Calculated effective hole mass and minimum direct gap for crystals of space group Cm

Calculations with PBEsol in SIESTA 5.4.2 gave the effective hole mass and minimum direct gap listed here. The table holds 14 crystals of space group Cm.

```
crystal     hole mass (mₑ)  minimum direct gap (eV)
Al4GaSb5             0.145                    1.116
Al4BiSb3             0.152                    0.785
Al4GaAs5             0.197                    1.558
Zn4TeSe3             0.268                    1.052
AlGaIn2N4            0.292                    0.927
Al4GaP5              0.306                    1.951
MgZnSe2              0.384                    1.984
Rb2IBrO6             0.533                    1.896
Sc2Al3GaN6           0.544                    1.596
MgZn5O6              0.602                    1.235
ScAlInN3             0.684                    1.732
NbVWO8               2.078                    1.722
Sc2GaInO6            2.173                    3.446
Y2SiGeO7             2.761                    4.355
```

There is a tendency here. A larger effective hole mass mostly means a larger minimum direct gap. Compare MgZn5O6 with Al4GaP5. MgZn5O6 has the larger effective hole mass: 0.602 mₑ against 0.306 mₑ. Its minimum direct gap is smaller, though: 1.235 eV against 1.951 eV. A further exception is NbVWO8 compared with MgZnSe2. NbVWO8 has a larger effective hole mass (2.078 mₑ vs. 0.384 mₑ), but its minimum direct gap is smaller (1.722 eV vs. 1.984 eV). The effective hole mass falls down the group in Al4GaP5 0.306 mₑ, Al4GaAs5 0.197 mₑ, Al4GaSb5 0.145 mₑ. There is no step where it rises. The largest effective hole mass in the table belongs to Y2SiGeO7. The smallest belongs to Al4GaSb5.